## Results for crystals that contain selenium: band gaps

We ran LDA calculations in VASP for 9 crystals that contain selenium, and the table shows the resulting band gaps. The structures used here were relaxed beforehand with PBEsol. Keep in mind that the mean atomic mass comes from the chemical formula, not from the calculations.

| crystal | structure | band gap (eV) | mean atomic mass (u) |
|---|---|---|---|
| Zn2Sn2SeS3 | Pm | 0.00 | 67.9 |
| CsGaSe3 | P2_1/c | 1.50 | 87.9 |
| Ge4Sn2Te3Se3 | Cm | 0.19 | 95.6 |
| ZnSe | wurtzite | 1.19 | 72.2 |
| Cd4SeS3 | P-43m | 0.72 | 78.1 |
| Mg3CdTe3Se | P4/mmm | 0.00 | 80.9 |
| ZrHfVSe6 | P3m1 | 0.00 | 88.3 |
| ZnBe2CdTe3Se | Cm | 1.50 | 82.2 |
| Mg2SeS | P-4m2 | 2.62 | 39.9 |

For these crystals, band gap and mean atomic mass vary largely independently of each other. With LDA, calculated band gaps usually come out smaller than those from measurements.